Bulk modulus and shear modulus across a set of crystals of space group Pmn2_1

The table below lists the calculated bulk modulus and shear modulus of 18 crystals of space group Pmn2_1, obtained with SevenNet-l3i5 in SevenNet. The mean atomic mass is included for reference. It follows from the formula and is not an outcome of the calculations.

```
crystal,bulk modulus (GPa),shear modulus (GPa),mean atomic mass (u)
MnCo2WP2,227,65.71,70
TiSiO4,223,129.93,23
NbCo2NiSi2,210,69.36,54
ZrGeO4,199,93.24,38
Ti2NiPtSi2,175,66.53,68
CoPtSi2,166,43.91,78
SrRu2PbO6,165,51.88,59
TiTaO4,163,77.09,49
NiRuGe2,161,48.36,76
TiPtSi2,152,48.01,75
BaSrZr2O6,143,75.47,50
SrSn2PbO6,143,67.43,63
ZrNiSi2,133,38.75,52
MgZnO2,122,41.97,30
NiCuAgSn,109,26.45,87
Cu2HgSiO4,97,25.57,52
InCuAgSn,59,6.39,101
PbSO4,29,16.81,51
```

At one end of the range sits MnCo2WP2, with a bulk modulus of 227 GPa. At the other end is PbSO4, with 29 GPa. Broadly, crystals with a higher bulk modulus also tend to have a higher shear modulus. Not every crystal follows this pattern. Compare CoPtSi2 and BaSrZr2O6, whose bulk modulus values are 166 GPa and 143 GPa, respectively. Although the bulk modulus of CoPtSi2 is higher, its shear modulus (43.91 GPa) is lower than that of BaSrZr2O6 (75.47 GPa). Taken as a group, the 3 crystals that contain copper show a mean bulk modulus of 88 GPa. For the remaining crystals the mean is 161 GPa.